Band gaps in crystals of space group P6_3mc from calculations

I calculated the band gaps of 7 crystals of space group P6_3mc with PBE0. The program used was PySCF 2.15.1. The results are collected in the table. The atomic positions and cells were relaxed with PBEsol beforehand. The mean atomic mass follows from the formula alone. No calculation was needed for it.

<table>
<tr><th>crystal</th><th>band gap (eV)</th><th>mean atomic mass (u)</th></tr>
<tr><td>TiSiC2</td><td>2.6</td><td>25</td></tr>
<tr><td>VAlC2</td><td>1.9</td><td>25</td></tr>
<tr><td>ZrSiC2</td><td>2.2</td><td>36</td></tr>
<tr><td>VGaC2</td><td>1.6</td><td>36</td></tr>
<tr><td>NbGaC2</td><td>1.4</td><td>47</td></tr>
<tr><td>HfSiC2</td><td>2.6</td><td>58</td></tr>
<tr><td>TaAlC2</td><td>2.1</td><td>58</td></tr>
</table>

There is no obvious pattern linking the band gap to the mean atomic mass in these data. The series TiSiC2 2.6 eV, ZrSiC2 2.2 eV, HfSiC2 2.6 eV follows one group of the periodic table downward. The band gap goes up and down along this series.